# Computed mean nearest-neighbour distance, formation energy and density across crystals of space group R3m

The following values of mean nearest-neighbour distance, formation energy and density were calculated for 8 crystals of space group R3m with PBEsol, using the unnamed plane-wave code. Unlike the other columns, the mean atomic mass follows directly from the formula.

| crystal | mean nearest-neighbour distance (Å) | formation energy (eV/atom) | density (g/cm³) | mean atomic mass (u) |
|---|---|---|---|---|
| B5As2P2N | 1.87 | −0.11 | 4.13 | 28.0 |
| AlCuO2 | 1.82 | −1.66 | 4.63 | 30.6 |
| In2B3As2P3 | 2.12 | 0.04 | 5.01 | 50.5 |
| AlInAsN | 2.10 | −0.26 | 5.13 | 57.7 |
| Ge4Te3Se | 2.73 | −0.12 | 6.16 | 94.0 |
| Tl4TeSeC2 | 2.41 | 0.86 | 8.58 | 131.0 |
| Ti3AlRu8 | 2.64 | −0.08 | 9.14 | 81.6 |
| Ta5V2SiC6 | 2.18 | −0.59 | 11.71 | 79.1 |

At 11.71 g/cm³, the density of Ta5V2SiC6 is the highest in the set. That of B5As2P2N, 4.13 g/cm³, is the lowest. Where the mean atomic mass is higher, the density is usually higher as well. The tendency does not hold for Ge4Te3Se and Ta5V2SiC6. The mean atomic mass of Ge4Te3Se is higher, 94.0 u against 79.1 u, but its density, 6.16 g/cm³, is lower than that of Ta5V2SiC6, 11.71 g/cm³. Ge4Te3Se is the less dense of the two, although its atoms are heavier than those of Ta5V2SiC6. The reason is the volume per atom, which is 25.336 Å³ for Ge4Te3Se against 11.214 Å³ for Ta5V2SiC6. The mean density is 4.76 g/cm³ among the 3 crystals that contain arsenic and 8.04 g/cm³ among the others.